### Calculated band gap and effective hole mass of crystals that contain hafnium

The table lists the band gap and effective hole mass of 6 crystals that contain hafnium, calculated with PBE in CP2K 2026.2. All crystal structures had previously been relaxed using rev-vdW-DF2.

| crystal | band gap (eV) | hole mass (mₑ) |
|---|---|---|
| HfCdCl6 (R-3m) | 3.8 | 3.784 |
| ZrHf2Pb3O9 (P4mm) | 2.2 | 0.597 |
| ZrHfPtSe6 (R3) | 0.6 | 0.316 |
| Hf2Se3S (Cm) | 0.6 | 0.269 |
| HfSnSeS3 (P3m1) | 0.5 | 0.330 |
| HfSnS4 (P-3m1) | 1.0 | 0.790 |

The band gap and the effective hole mass tend to rise together across the table. An exception appears when Hf2Se3S is compared with HfSnSeS3. With a band gap of 0.6 eV against 0.5 eV, Hf2Se3S has the larger band gap, while its effective hole mass (0.269 mₑ) is smaller than that of HfSnSeS3 (0.330 mₑ).

HfCdCl6 has the largest band gap in the set, 3.8 eV, while HfSnSeS3 has the smallest band gap, 0.5 eV. The 3 crystals that contain selenium have a mean band gap of 0.6 eV. The others have a mean band gap of 2.3 eV.